Table of volume per atom, elastic constant C44, effective electron mass and density for crystals that contain sulfur

This table holds volume per atom, elastic constant C44, effective electron mass and density for 12 crystals that contain sulfur. The values come from r2SCAN+D3(BJ) calculations in VASP.

| crystal | structure | volume per atom (Å³) | C44 (GPa) | electron mass (mₑ) | density (g/cm³) |
|---|---|---|---|---|---|
| HS | P4_12_12 | 15.825 | 8.6 | 1.3 | 1.7 |
| ZrS2 | CdI2 type | 22.697 | 10.2 | 0.7 | 3.8 |
| WS2 | R3m | 17.955 | 16.7 | 0.6 | 7.6 |
| Zr2SeS3 | P-3m1 | 23.476 | 10.0 | 0.5 | 4.2 |
| AlSiPS | P3m1 | 21.125 | 7.7 | 0.5 | 2.3 |
| Zr2Se3S | P-3m1 | 24.890 | 10.6 | 0.5 | 5.0 |
| Al4TeSe2S | P3m1 | 25.543 | 8.5 | 0.5 | 3.5 |
| SrS | rock salt | 27.189 | 27.5 | 0.4 | 3.7 |
| PtS2 | CdI2 type | 18.500 | 26.8 | 0.3 | 7.8 |
| GeS2 | P4_2/nmc | 22.213 | 4.5 | 0.2 | 3.4 |
| GaInS2 | R3m | 23.853 | 13.2 | 0.2 | 4.3 |
| Ga4TeSeS2 | P3m1 | 24.309 | 9.2 | 0.2 | 4.7 |

SrS has the highest elastic constant C44 in the table (27.5 GPa), and GeS2 has the lowest (4.5 GPa). Density and elastic constant C44 mostly rise together here. Compare Zr2Se3S and SrS: the density is 5.0 g/cm³ against 3.7 g/cm³, the elastic constant C44 10.6 GPa against 27.5 GPa, so Zr2Se3S combines a higher density with an elastic constant C44 that is lower. The tendency also fails for GeS2 and HS. Although the density of GeS2 is higher (3.4 g/cm³ against 1.7 g/cm³), its elastic constant C44 is lower (4.5 GPa against 8.6 GPa for HS).